# Comparing crystals of space group Ama2 by density, lattice parameter a and lattice parameter b

The following table holds results for 8 crystals of space group Ama2, namely their density, lattice parameter a and lattice parameter b. These were computed with EAM in LAMMPS 22 Jul 2025.

| crystal | density (g/cm³) | a (Å) | b (Å) |
|---|---|---|---|
| TaW | 17.64 | 5.19 | 7.27 |
| TiW3 | 14.57 | 5.18 | 7.22 |
| TaW3 | 17.83 | 5.17 | 7.25 |
| Ta2PtW | 17.60 | 5.16 | 7.32 |
| TaW2Mo | 16.03 | 5.13 | 7.21 |
| W3Mo | 16.18 | 5.12 | 7.20 |
| WMo | 14.03 | 5.07 | 7.23 |
| CoCuAg2 | 9.63 | 4.44 | 9.57 |

- Looking at the lattice parameter a column, TaW comes out on top with 5.19 Å and CoCuAg2 at the bottom with 4.44 Å.
- Across most of the table, the crystals with a larger lattice parameter a are also the ones with a higher density.
- This does not hold for TiW3 and Ta2PtW. Although TiW3 has the larger lattice parameter a of the two (5.18 Å against 5.16 Å), its density is lower, at 14.57 g/cm³ against 17.60 g/cm³.